**Volume per atom, band gap and lattice parameter c of crystals of space group P31m**

The following table covers 9 crystals of space group P31m. Their volume per atom, band gap and lattice parameter c are not measured values but results of PBE+D4 calculations that I carried out with CP2K. I obtained the mean atomic mass from the formula, not from the calculations.

```
crystal      volume per atom (Å³)  band gap (eV)   c (Å)  mean atomic mass (u)
Li3Al2GaO6                   10.3            1.4  5.0256                    20
Li3AlGa2O6                   10.6            1.0  5.0788                    24
AlGa2In3N6                   13.4            0.5  5.5195                    50
AlGa2In3P6                   22.9            1.0  6.6172                    58
Li4CS6O                      15.2            0.0  6.6593                    21
AlGa2In3As6                  25.8            0.0  6.8834                    80
Li4Se6CO                     17.9            0.0  7.0652                    44
AlGa3In2Sb6                  31.1            0.0  7.3182                   100
AlGa2In3Sb6                  32.1            0.0  7.4069                   103
```

At 32.1 Å³, the volume per atom of AlGa2In3Sb6 is the largest in the set. The smallest volume per atom belongs to Li3Al2GaO6, with 10.3 Å³. As a tendency, the volume per atom and the lattice parameter c rise together: the crystals whose volume per atom is larger are mostly those whose lattice parameter c is larger. The tendency does not hold for AlGa2In3P6 and Li4CS6O. The volume per atom is 22.9 Å³ for AlGa2In3P6 and 15.2 Å³ for Li4CS6O, so it is larger for AlGa2In3P6, whereas the lattice parameter c of AlGa2In3P6 (6.6172 Å) is smaller than that of Li4CS6O (6.6593 Å). Of the crystals in the table, 5 contain indium. Their mean volume per atom is 25.1 Å³, compared with 13.5 Å³ for the remaining ones. Band gaps calculated with PBE+D4 are usually smaller than measured ones.